This table contains 13 crystals of two elements with their density, mean nearest-neighbour distance and minimum direct gap, calculated with PBE0 in VASP 6.6.1. The mean atomic mass listed for each crystal follows directly from its formula.

| crystal | structure | density (g/cm³) | mean nearest-neighbour distance (Å) | minimum direct gap (eV) | mean atomic mass (u) |
|---|---|---|---|---|---|
| MgS | wurtzite | 2.07 | 2.45 | 5.22 | 28.18 |
| BP | zinc blende | 3.01 | 1.96 | 5.07 | 20.89 |
| Si3N4 | P6_3/m | 3.22 | 1.73 | 6.81 | 20.04 |
| BeO | rock salt | 3.53 | 1.81 | 11.53 | 12.51 |
| ZnS | wurtzite | 4.06 | 2.35 | 4.04 | 48.72 |
| CdS | wurtzite | 4.70 | 2.55 | 2.84 | 72.23 |
| GaSb | zinc blende | 5.52 | 2.65 | 1.46 | 95.74 |
| InAs | wurtzite | 5.57 | 2.64 | 1.10 | 94.87 |
| BaO | rock salt | 6.03 | 2.76 | 4.03 | 76.66 |
| ZnTe | P6_422 | 6.17 | 2.69 | 1.92 | 96.49 |
| CdTe | P6_422 | 6.38 | 2.86 | 1.57 | 120.00 |
| InN | wurtzite | 6.92 | 2.16 | 1.37 | 64.41 |
| HgS | wurtzite | 7.42 | 2.56 | 1.07 | 116.33 |

A higher mean atomic mass mostly goes with a larger mean nearest-neighbour distance. One exception: mean atomic mass is 116.33 u for HgS and 76.66 u for BaO, while mean nearest-neighbour distance is 2.56 Å for HgS and 2.76 Å for BaO, so the mean nearest-neighbour distance of HgS is smaller despite its higher mean atomic mass.